Computed band gap, density and volume per atom for crystals of space group Pm that contain oxygen

Let me start with what is in the table: 8 crystals of space group Pm that contain oxygen and their band gap, density and volume per atom, each value from a SIESTA 5.4.2 calculation with WC.

```
crystal      band gap (eV)  density (g/cm³)  volume per atom (Å³)
ZrHfGe2O8              3.0             6.84                  11.0
Zr2HfPb3O9             2.5             8.68                  14.4
Zr2TiPb3O9             2.3             7.94                  13.9
Mg2Ge3Sn3O8            0.9             5.38                  14.5
Mg2GeSn5O8             0.7             5.76                  15.2
Mg2Zn3Cd3O8            0.6             5.47                  13.5
Mg2ZnCd5O8             0.2             5.71                  14.6
TiNbV2O8               0.0             4.89                  10.5
```

Broadly, crystals with a larger band gap also have a higher density, though not every pair follows this. Not every pair fits. With 0.9 eV, Mg2Ge3Sn3O8 has a larger band gap than Mg2ZnCd5O8 (0.2 eV), and still its density of 5.38 g/cm³ is lower than that of Mg2ZnCd5O8, 5.71 g/cm³. Nothing in the table has a density above that of Zr2HfPb3O9, 8.68 g/cm³, or below that of TiNbV2O8, 4.89 g/cm³. Averaging the density over the 3 crystals that contain zirconium gives 7.82 g/cm³. Over the others it gives 5.44 g/cm³.

Measured band gaps are usually larger than those calculated with WC.